# Computed values of lattice parameter a and longitudinal speed of sound for crystals of the CsCl type

Listed in the table are the lattice parameter a and longitudinal speed of sound of 10 crystals of the CsCl type, computed with MACE-MPA-0 using the MACE code.

```json
[
  {"crystal": "TiMo", "a (Å)": 3.166, "longitudinal speed of sound (km/s)": 4.3},
  {"crystal": "FeSi", "a (Å)": 2.729, "longitudinal speed of sound (km/s)": 9.1},
  {"crystal": "RuSi", "a (Å)": 2.933, "longitudinal speed of sound (km/s)": 7.4},
  {"crystal": "BeCo", "a (Å)": 2.587, "longitudinal speed of sound (km/s)": 6.8},
  {"crystal": "RuGe", "a (Å)": 3.025, "longitudinal speed of sound (km/s)": 5.9},
  {"crystal": "MgPd", "a (Å)": 3.179, "longitudinal speed of sound (km/s)": 4.4},
  {"crystal": "TiCo", "a (Å)": 2.983, "longitudinal speed of sound (km/s)": 5.7},
  {"crystal": "MnCo", "a (Å)": 2.875, "longitudinal speed of sound (km/s)": 6.3},
  {"crystal": "MnRh", "a (Å)": 3.048, "longitudinal speed of sound (km/s)": 5.6},
  {"crystal": "InRh", "a (Å)": 3.238, "longitudinal speed of sound (km/s)": 4.4}
]
```

The longitudinal speed of sound runs against the lattice parameter a here. In most pairs of crystals, the one with the larger lattice parameter a has the lower longitudinal speed of sound. Look at InRh and TiMo to see that the rule is not strict: InRh has a larger lattice parameter a (3.238 Å against 3.166 Å), but a higher longitudinal speed of sound (4.4 km/s against 4.3 km/s). The longitudinal speed of sound is highest for FeSi (9.1 km/s) and lowest for TiMo (4.3 km/s).